This table covers 20 crystals of space group C2/m. For each crystal it gives the Fermi velocity and volume per atom. The values come from calculations with PBEsol in GPAW.

| crystal | mean Fermi velocity (×10⁵ m/s) | volume per atom (Å³) |
|---|---|---|
| CoCu | 3.07 | 10.947 |
| Se | 6.05 | 21.800 |
| CoNi3 | 2.64 | 10.436 |
| AlGa | 12.93 | 16.942 |
| MnCoNi2 | 2.33 | 10.764 |
| In2Cu | 10.76 | 19.856 |
| ZnCuS2 | 5.86 | 16.155 |
| RhRu | 5.09 | 13.469 |
| Al3Pt | 8.03 | 15.269 |
| TaNbRe2 | 6.50 | 15.864 |
| InSn | 13.19 | 25.849 |
| InPb | 10.84 | 27.624 |
| MgPb | 9.34 | 25.270 |
| In3Cu | 10.48 | 21.322 |
| V2H | 3.41 | 9.379 |
| AlPb | 11.25 | 23.845 |
| Al3Cu | 11.03 | 14.827 |
| TiAl | 3.33 | 15.881 |
| Mn2CoIr | 2.81 | 11.350 |
| MnCoPd2 | 2.90 | 13.479 |

Crystals with a higher Fermi velocity mostly have a larger volume per atom as well. Not every pair follows the trend. For Al3Cu, the Fermi velocity is 11.03 ×10⁵ m/s and the volume per atom is 14.827 Å³. For Se, they are 6.05 ×10⁵ m/s and 21.800 Å³. So Al3Cu has the higher Fermi velocity but the smaller volume per atom. The Fermi velocity ranges from 2.33 ×10⁵ m/s for MnCoNi2 to 13.19 ×10⁵ m/s for InSn. InPb (10.84 ×10⁵ m/s) and Al3Cu (11.03 ×10⁵ m/s) are close in Fermi velocity. In volume per atom they are far apart, at 27.624 Å³ and 14.827 Å³.